Crystals that contain silver: mean nearest-neighbour distance, density and Fermi velocity

14 crystals that contain silver, each with its mean nearest-neighbour distance, density and Fermi velocity. The numbers come from my vdW-DF-cx calculations in SIESTA 5.4.2.

| crystal | structure | mean nearest-neighbour distance (Å) | density (g/cm³) | mean Fermi velocity (×10⁵ m/s) |
|---|---|---|---|---|
| NiAgAsCl | R3m | 2.418 | 6.48 | 2.781 |
| Cu2AgAu | P3m1 | 2.601 | 12.22 | 11.135 |
| Cu2AgSn | P3m1 | 2.617 | 8.81 | 10.111 |
| InNiCuAg | Pmmm | 2.660 | 9.74 | 6.586 |
| Li2AgAu | Heusler | 2.693 | 8.80 | 10.012 |
| Zn2AgAu | Heusler | 2.712 | 11.78 | 14.717 |
| InCuAgRh | Pmmm | 2.722 | 10.43 | 6.857 |
| InCuAgIr | Pmmm | 2.747 | 12.74 | 6.789 |
| LiAg | R-3m | 2.770 | 6.00 | 10.346 |
| ZnAg | R-3m | 2.771 | 9.21 | 12.173 |
| AgAuPd2 | C2/m | 2.808 | 13.60 | 5.523 |
| GaAg | CsCl type | 2.832 | 8.43 | 12.002 |
| Li2InAg | F-43m | 2.844 | 5.55 | 10.301 |
| InAg3 | Cu3Au type | 2.951 | 10.02 | 12.665 |

The mean nearest-neighbour distance and the density show no clear connection here.